# Elastic constant C12 and shear modulus for a set of crystals of space group P4/nmm

Calculations with PET-OMat-S, performed in UPET, provide the elastic constant C12 and shear modulus of the 18 crystals of space group P4/nmm gathered in the following table.

```
crystal,C12 (GPa),shear modulus (GPa)
CoAg2Sn,75.8,24.5
NbSiAs,103.5,94.8
ThPb2,70.4,17.2
Cr4AlGa,37.5,90.8
SmCoPF,70.9,76.0
NbMoN,229.8,141.3
TaPt,238.6,81.5
TaVN,215.8,130.5
CoCu4Ag2Rh,93.4,39.5
MnCrP,156.9,75.5
ThAl2Au2,72.5,49.0
CaFeSbF,83.0,26.5
CsLiCl2,24.4,6.4
ScTiSi,88.1,49.9
NaCdSb,15.0,8.8
MnFeSb,40.2,35.4
LaMgBN,90.6,45.5
BaZn2Ga2,17.0,25.0
```

In terms of elastic constant C12, the table spans from NaCdSb, at 15.0 GPa, up to TaPt, at 238.6 GPa. On the whole, the shear modulus is higher where the elastic constant C12 is higher, although the trend is not strict.

Among the departures from this tendency is CoCu4Ag2Rh. Its elastic constant C12 of 93.4 GPa exceeds the 37.5 GPa of Cr4AlGa, whereas its shear modulus (39.5 GPa) is lower than the 90.8 GPa found for Cr4AlGa. LaMgBN and SmCoPF form one more exception. The elastic constant C12 is higher for LaMgBN (90.6 GPa) than for SmCoPF (70.9 GPa), whereas the shear modulus of LaMgBN is lower, with 45.5 GPa against 76.0 GPa for SmCoPF.